### Computed mean nearest-neighbour distance and surface energy of films with (10-10) faces

We calculated mean nearest-neighbour distance and surface energy for 13 films with (10-10) faces. The method was PET-OMAD-S, and the program was UPET.

| crystal | crystal structure | film | mean nearest-neighbour distance (Å) | surface energy (J/m²) |
|---|---|---|---|---|
| SnPb2Te2Se(10-10) | P-3m1 | 15.4 Å | 2.98 | 0.4 |
| CoS(10-10) | NiAs type | 5.7 Å | 2.21 | 0.4 |
| Na2AgSn(10-10) | P6_3/mmc | 12.6 Å | 2.93 | 0.6 |
| CuPtSn2(10-10) | P-3m1 | 10.6 Å | 2.62 | 0.9 |
| LiAuSn(10-10) | P6_3/mmc | 16.4 Å | 2.77 | 1.1 |
| ZrHf(10-10) | R-3m | 3.6 Å | 2.93 | 1.6 |
| BP(10-10) | wurtzite | 5.5 Å | 1.87 | 1.7 |
| Pd2Si(10-10) | P-62m | 5.6 Å | 2.40 | 1.7 |
| Nb2N(10-10) | P-31m | 13.7 Å | 2.11 | 2.6 |
| Hf3CN2(10-10) | P-3m1 | 5.6 Å | 2.07 | 3.0 |
| V2AlC(10-10) | P6_3/mmc | 10.0 Å | 2.15 | 3.2 |
| TiTaC2(10-10) | R-3m | 3.6 Å | 2.05 | 3.2 |
| Mo2C(10-10) | P-31m | 13.5 Å | 2.07 | 3.3 |

The largest mean nearest-neighbour distance belongs to SnPb2Te2Se(10-10). The smallest belongs to BP(10-10). As a tendency, a larger mean nearest-neighbour distance goes with a lower surface energy. One exception involves ZrHf(10-10) and CoS(10-10). Of the two, ZrHf(10-10) has the larger mean nearest-neighbour distance, 2.93 Å to 2.21 Å. Its surface energy, at 1.6 J/m², is higher than the 0.4 J/m² of CoS(10-10).